Band gaps for crystals that contain magnesium, as calculated

Calculations with PBE0 in VASP 6.6.1 give the band gaps for the 10 crystals that contain magnesium in the table below. The atomic positions and cell shapes come from an earlier relaxation with r2SCAN. Unlike the other columns, the mean atomic mass needs no calculation of this kind, since the formula alone fixes it.

```
crystal             band gap (eV)  mean atomic mass (u)
Mg4Te3Se (P-43m)              3.7                 69.87
Mg2TeSe (I-42d)               3.8                 63.80
MgWS4 (P2/c)                  1.1                 56.06
MgSe (NiAs type)              4.0                 51.64
MgSe (wurtzite)               4.3                 51.64
MgZn4S5 (R3m)                 4.2                 44.61
MgCdO2 (Pm)                   2.8                 42.18
Mg3ZnSeS3 (Pm)                4.5                 39.18
MgSc4ZnS8 (F-43m)             2.7                 37.57
Mg2ScNbO6 (P4/mmm)            3.1                 28.25
```

The band gap is largest for Mg3ZnSeS3, at 4.5 eV, and smallest for MgWS4, at 1.1 eV. The mean atomic mass and the band gap do not appear to be related in any clear way here. Of the crystals in the table, 5 contain selenium. Their mean band gap is 4.1 eV, while that of the others is 2.8 eV.